The table lists the mean nearest-neighbour distance and surface energy of 13 films with (001) faces that contain silicon. The values were calculated with PET-MAD-S 1.6 in UPET 0.3.1.

| crystal | crystal structure | film | mean nearest-neighbour distance (Å) | surface energy (J/m²) |
|---|---|---|---|---|
| SiGeO4(001) | P2_1 | 14.1 Å | 1.6391 | 1.704 |
| CoPdSi2(001) | P2_1 | 13.8 Å | 2.3290 | 1.299 |
| RhSi(001) | P2_1/c | 10.2 Å | 2.3867 | 1.603 |
| RuSi(001) | P2_13 | 4.7 Å | 2.3922 | 2.253 |
| OsSi(001) | P2_13 | 7.1 Å | 2.4064 | 2.999 |
| TiSi(001) | Pnma | 7.4 Å | 2.4443 | 2.561 |
| TiSi2(001) | Fddd | 12.8 Å | 2.5001 | 1.944 |
| TiMo2Si6(001) | C222 | 6.5 Å | 2.5045 | 2.054 |
| NbWSi4(001) | I4_1/amd | 8.0 Å | 2.5207 | 2.058 |
| Ta2MoSi6(001) | C222 | 19.6 Å | 2.5536 | 2.320 |
| Ta2NbSi6(001) | C222 | 19.7 Å | 2.5620 | 2.362 |
| WSi2(001) | I4/mmm | 15.7 Å | 2.5663 | 2.195 |
| LaSi(001) | Pnma | 12.0 Å | 2.7874 | 1.235 |

LaSi(001) has the largest mean nearest-neighbour distance in the table (2.7874 Å). The smallest belongs to SiGeO4(001) (1.6391 Å). In this table, the mean nearest-neighbour distance and the surface energy show no clear relation. RhSi(001) and OsSi(001) have nearly the same mean nearest-neighbour distance, 2.3867 Å and 2.4064 Å. Their surface energy differs clearly, at 1.603 J/m² and 2.999 J/m².